## Work function, mean nearest-neighbour distance and density of states near the Fermi level in films with (11-20) faces

The table below lists 8 films with (11-20) faces. For each crystal it gives the work function, mean nearest-neighbour distance and density of states near the Fermi level. All values were calculated with r2SCAN in the unnamed plane-wave code.

\begin{tabular}{lrrrrr}
\hline
crystal & crystal structure & film & work function (eV) & mean nearest-neighbour distance (Å) & DOS within 0.2 eV of the Fermi level (states/eV per atom) \\
\hline
CoNiAs2(11-20) & P-3m1 & 5.4 Å & 5.026 & 2.2741 & 0.7 \\
TaNbC2(11-20) & P-6m2 & 9.2 Å & 4.039 & 2.0907 & 0.3 \\
HfMoCN(11-20) & P3m1 & 5.9 Å & 3.971 & 2.0725 & 0.6 \\
ThCu2(11-20) & P6/mmm & 10.8 Å & 3.687 & 2.6569 & 0.8 \\
Nb4C3(11-20) & R-3m & 7.8 Å & 3.555 & 2.0971 & 0.5 \\
TiTaAlC(11-20) & P6\_3mc & 7.7 Å & 3.447 & 2.2478 & 0.6 \\
ThPb(11-20) & R-3m & 8.7 Å & 3.163 & 3.3483 & 0.7 \\
LiTiO2(11-20) & R-3m & 7.2 Å & 2.377 & 1.9523 & 0.3 \\
\hline
\end{tabular}

A pattern appears when we sort by density of states near the Fermi level. As the density of states near the Fermi level becomes higher, the mean nearest-neighbour distance mostly becomes larger. Some crystals may break the pattern. Take HfMoCN(11-20) and Nb4C3(11-20) as a counterexample. Their density of states near the Fermi level values are 0.6 states/eV per atom and 0.5 states/eV per atom. Their mean nearest-neighbour distance values are 2.0725 Å and 2.0971 Å. So HfMoCN(11-20) has the higher density of states near the Fermi level, but its mean nearest-neighbour distance is smaller.